### Notes on work function and density of states near the Fermi level in films that contain phosphorus

Below are 6 films that contain phosphorus with their work function and density of states near the Fermi level. All values were calculated in SIESTA at the RPBE level. Geometries: taken from a prior relaxation with PBE.

\begin{tabular}{lrrrr}
\hline
crystal & crystal structure & film & work function (eV) & DOS within 0.2 eV of the Fermi level (states/eV per atom) \\
\hline
Zr2CoP(010) & P2\_1/m & 7.3 Å & 3.034 & 0.872 \\
MoP(11-20) & WC type & 14.6 Å & 4.248 & 0.712 \\
Cs2ZrAsP(010) & Immm & 10.7 Å & 2.317 & 0.908 \\
Ta5As3P2(100) & – & 9 Å, P at the surface & 4.304 & 0.563 \\
TaNbAsP(100) & Imm2 & 5.1 Å & 4.202 & 0.806 \\
Ir2P(111) & antifluorite & 12.9 Å & 4.182 & 0.409 \\
\hline
\end{tabular}

Where the work function is larger, the density of states near the Fermi level tends to be lower. MoP(11-20) goes against this: its work function is larger than that of Ir2P(111) (4.248 eV against 4.182 eV), yet its density of states near the Fermi level of 0.712 states/eV per atom is higher than the 0.409 states/eV per atom of Ir2P(111). Of all entries, Ta5As3P2(100) shows the largest work function (4.304 eV) and Cs2ZrAsP(010) the smallest (2.317 eV).